### Point defects in crystals that contain tantalum: gap between filled and empty levels and distance to the site's neighbours

This table reports calculated gap between filled and empty levels and distance to the site's neighbours for 11 point defects in crystals that contain tantalum. The calculations were made with r2SCAN in the unnamed plane-wave code.

| crystal | crystal structure | defect | gap between filled and empty levels (eV) | mean distance to neighbours (Å) |
|---|---|---|---|---|
| TaInO4 | P2/c | Zn-doped, cell of 24 atoms | 0.000 | 2.1183 |
| TaCu3Te4 | P-43m | P-doped, cell of 32 atoms | 0.000 | 2.3178 |
| ScTaO4 | C2/c | Zr-doped, cell of 24 atoms | 0.000 | 2.2227 |
| TaBiO4 | P-1 | P-doped, cell of 24 atoms | 1.194 | 2.5215 |
| TaRuSb | half-Heusler | Ir-doped, cell of 24 atoms | 0.000 | 2.6891 |
| TaNbV2O10 | Pm | 5% N | 0.557 | 1.6677 |
| Ta2O5 | Pmmn | 25% Lu | 2.170 | 2.1715 |
| KTaO3 | cubic perovskite | F-doped, cell of 35 atoms | 0.000 | 2.2053 |
| LiTaO3 | R3c | 7.14% Te | 0.506 | 2.0437 |
| TaAs | I4_1md | Pb-doped, cell of 36 atoms | 0.000 | 2.7502 |
| Sr2TaAlO6 | Fm-3m | 8.33% S | 3.154 | 2.3888 |

Among these crystals, the distance to the site's neighbours reaches its maximum of 2.7502 Å for Pb-doped TaAs and its minimum of 1.6677 Å for TaNbV2O10 with 5% N. I find no clear connection between the distance to the site's neighbours and the gap between filled and empty levels of these crystals.